What follows is a table of 16 crystals that contain tantalum with their volume per atom, density and minimum direct gap, each value calculated with PBEsol in GPAW 26.7.0.

| crystal | volume per atom (Å³) | density (g/cm³) | minimum direct gap (eV) |
|---|---|---|---|
| Ba2TaAlO6 (Fm-3m) | 12.6 | 7.61 | 3.6 |
| Li2TaNbO6 (R3) | 10.6 | 6.01 | 3.3 |
| Ta2O5 (C2/c) | 12.0 | 8.74 | 3.3 |
| TaAl2SbO8 (Cm) | 11.9 | 5.66 | 3.2 |
| LaTaSi2O8 (I-4m2) | 11.8 | 5.89 | 3.2 |
| TaNbBi2O8 (Pm) | 13.9 | 8.16 | 2.5 |
| TaO2F (P4/mmm) | 15.2 | 6.36 | 2.4 |
| KNaTa2O6 (P4/mmm) | 12.5 | 6.90 | 2.3 |
| TaVCdO6 (P-1) | 12.5 | 6.48 | 2.3 |
| Ca2ScTaO6 (P4/mmm) | 12.8 | 5.22 | 1.9 |
| TaTlCu2S4 (Ama2) | 22.4 | 5.94 | 1.6 |
| TaNbO5 (Cmcm) | 18.7 | 4.49 | 1.3 |
| TaGaC2 (P6_3mc) | 13.6 | 8.40 | 1.1 |
| TaSbO5 (Cmcm) | 18.2 | 4.99 | 1.0 |
| Ba2TaBiSe6 (Fm-3m) | 29.7 | 6.36 | 0.5 |
| TaCuS3 (Pnma) | 19.1 | 5.93 | 0.3 |

The minimum direct gap ranges from 0.3 eV for TaCuS3 up to 3.6 eV for Ba2TaAlO6. The minimum direct gap and the volume per atom broadly run against each other here, so that a larger minimum direct gap usually comes with a smaller volume per atom. Ba2TaAlO6 and TaAl2SbO8 go against the trend. With a minimum direct gap of 3.6 eV, Ba2TaAlO6 lies above TaAl2SbO8 at 3.2 eV, while its volume per atom is larger, at 12.6 Å³ against 11.9 Å³. The same happens with TaO2F and Ca2ScTaO6. At 2.4 eV, TaO2F has a larger minimum direct gap than Ca2ScTaO6 (1.9 eV), but its volume per atom (15.2 Å³) is still larger than that of Ca2ScTaO6 (12.8 Å³).